### Crystals that contain selenium: density and volume per atom

14 crystals that contain selenium. Columns: density and volume per atom. Values calculated with rVV10, run in VASP 6.6.1. Mean atomic mass is not a calculated result. It follows from the formula.

```
crystal            mean atomic mass (u)  density (g/cm³)  volume per atom (Å³)
Se2C (rutile)                     56.65            3.187                29.516
SnSeS (Cm)                        76.58            5.010                25.383
GeSnSe2 (Pmn2_1)                  87.32            5.366                27.020
ZnSnTeSe (R3m)                    97.67            5.448                29.767
HfSnSe2S2 (P3m1)                  86.54            5.780                24.864
Ge2SnPbSe4 (Pm)                   98.38            5.968                27.372
TaSnSe2S2 (P-3m1)                 86.95            6.210                23.251
NbTeSe (P-3m1)                    99.83            6.512                25.455
HfSeS (P3m1)                      96.51            6.611                24.239
HfSe2 (P6_3/mmc)                 112.14            7.211                25.826
NbWTeSe3 (P3m1)                  106.88            7.544                23.525
Re2SeS3 (P3m1)                    91.26            7.950                19.061
WSe2 (Pnma)                      113.93            8.534                22.169
Pt4SeS3O4 (P3m1)                  84.96            9.334                15.114
```

Crystals with a higher density mostly have a smaller volume per atom. Ge2SnPbSe4 vs SnSeS: the density of Ge2SnPbSe4 is higher (5.968 g/cm³ vs 5.010 g/cm³), its volume per atom larger (27.372 Å³ vs 25.383 Å³). Contrary to the trend.

Density of Ge2SnPbSe4 exceeds that of SnSeS while its volume per atom is larger. Explanation: heavier atoms, with a mean atomic mass of 98.38 u for Ge2SnPbSe4 and 76.58 u for SnSeS. Of all entries, ZnSnTeSe has the largest volume per atom and Pt4SeS3O4 the smallest (29.767 Å³ and 15.114 Å³). Mean volume per atom: 21.985 Å³ for the 6 crystals that contain sulfur, 26.331 Å³ for the others.